Calculated change in volume per atom and distance to the site's neighbours of point defects in crystals that contain tungsten

Below are the change in volume per atom and distance to the site's neighbours of 8 point defects in crystals that contain tungsten. None of these numbers comes from experiment. They were all calculated in tblite at the GFN1-xTB level.

| crystal | crystal structure | defect | change in volume (%) | mean distance to neighbours (Å) |
|---|---|---|---|---|
| WMo2Se6 | Cm | As-doped, cell of 27 atoms | -3.317 | 2.566 |
| WMoS4 | R3m | As-doped, +1% biaxial strain in the (0001) plane, cell of 24 atoms | -1.997 | 2.536 |
| W3SeS5 | Cm | Nb-doped, cell of 27 atoms | -1.079 | 2.444 |
| WS2 | P6_3/mmc | Nb-doped, cell of 24 atoms | -0.845 | 2.431 |
| W2Se3S | C2/m | 8.33% Cl | 0.150 | 2.542 |
| W4Se5S3 | P3m1 | 20% Cl | 0.550 | 2.690 |
| ReW3S8 | Pmm2 | 6.25% Cl | 1.812 | 2.707 |
| WMoSe4 | P-3m1 | 16.7% Bi | 3.342 | 2.734 |

Now compare change in volume per atom and distance to the site's neighbours. Crystals with a larger change in volume per atom mostly have a larger distance to the site's neighbours as well. This is a tendency, not a strict rule. Here is a case that breaks the rule. Nb-doped WS2 has a change in volume per atom of -0.845 %, As-doped WMo2Se6 one of -3.317 %. So the change in volume per atom is larger for Nb-doped WS2. Its distance to the site's neighbours is 2.431 Å, though, and that is smaller than 2.566 Å for As-doped WMo2Se6. For WMoSe4 with 16.7% Bi the change in volume per atom is 3.342 %. No crystal in the table goes above that. For As-doped WMo2Se6 it is -3.317 %, and none goes below.